### Crystals of three elements and their calculated volume per atom, Poisson's ratio and transverse speed of sound

This table gives the volume per atom, Poisson's ratio and transverse speed of sound of 8 crystals of three elements as calculated with PBEsol in the unnamed code.

| crystal | volume per atom (Å³) | Poisson's ratio | transverse speed of sound (km/s) |
|---|---|---|---|
| InCuSe2 (C2/m) | 20.214 | 0.3493 | 1.849 |
| MgWS4 (P2/c) | 19.996 | 0.3782 | 1.956 |
| Ta2VMo3 (P4/mmm) | 15.574 | 0.3581 | 2.481 |
| PtRhMo6 (Pm-3) | 15.084 | 0.3431 | 2.897 |
| HfTiSi (P-62m) | 16.767 | 0.2439 | 3.352 |
| HfSnO4 (Pmn2_1) | 12.339 | 0.2987 | 3.438 |
| HfMo3N4 (P-6m2) | 10.213 | 0.3217 | 3.582 |
| ThWB4 (Cmmm) | 11.135 | 0.1705 | 4.255 |

No crystal here exceeds InCuSe2 in volume per atom, which reaches 20.214 Å³, and none falls below HfMo3N4, which comes to 10.213 Å³. Crystals with a higher transverse speed of sound tend to have a smaller volume per atom. The transverse speed of sound of HfTiSi is higher than that of Ta2VMo3, 3.352 km/s compared with 2.481 km/s, and still its volume per atom is larger: 16.767 Å³ for HfTiSi, 15.574 Å³ for Ta2VMo3. A mean volume per atom of 13.106 Å³ is found for the 3 crystals that contain hafnium, compared with 16.401 Å³ for all others.